# Table of distance to the site's neighbours and change in volume per atom for point defects in crystals that contain oxygen

The table below lists the distance to the site's neighbours and change in volume per atom of 13 point defects in crystals that contain oxygen, as I calculated them with CHGNet 0.3.0+D3(BJ) in the chgnet package.

| crystal | crystal structure | defect | mean distance to neighbours (Å) | change in volume (%) |
|---|---|---|---|---|
| Y2O3 | P-3m1 | 16.7% N | 2.57 | 1.0 |
| AlInO3 | R32 | Pb-doped, cell of 40 atoms | 2.30 | 1.1 |
| AlGaO3 | R32 | Hg-doped, cell of 40 atoms | 2.26 | 4.0 |
| Mg2H2O3 | P-3m1 | N-doped, cell of 28 atoms | 2.15 | 1.0 |
| BaAl2O4 | P6_322 | Cd-doped, cell of 42 atoms | 2.12 | 3.0 |
| BaZrO3 | cubic perovskite | Hf-doped, cell of 40 atoms | 2.10 | −0.4 |
| Na2PtO3 | Fddd | Ga-doped, cell of 24 atoms | 2.05 | −1.4 |
| LiInO2 | P4/nmm | 25% Mn, +1.5% biaxial strain in the (001) plane | 2.05 | 2.3 |
| SiO2 | P6_322 | 8.33% Sb | 1.97 | 2.5 |
| Si3GeO8 | Cmmm | Sb-doped, cell of 24 atoms | 1.96 | 6.7 |
| CsAlO2 | Fd-3m | Zn-doped, cell of 32 atoms | 1.91 | 2.9 |
| NbCl3O | P-42_1m | 25% N | 1.89 | −0.3 |
| TiSiO4 | F-43m | 12.5% Al | 1.73 | 1.5 |

Of the crystals listed, Y2O3 with 16.7% N has the largest distance to the site's neighbours (2.57 Å) and TiSiO4 with 12.5% Al the smallest distance to the site's neighbours (1.73 Å). I see no clear relation between the distance to the site's neighbours and the change in volume per atom in this table. In distance to the site's neighbours, SiO2 with 8.33% Sb and Sb-doped Si3GeO8 are almost equal, at 1.97 Å and 1.96 Å. In change in volume per atom they are not, at 2.5 % and 6.7 %.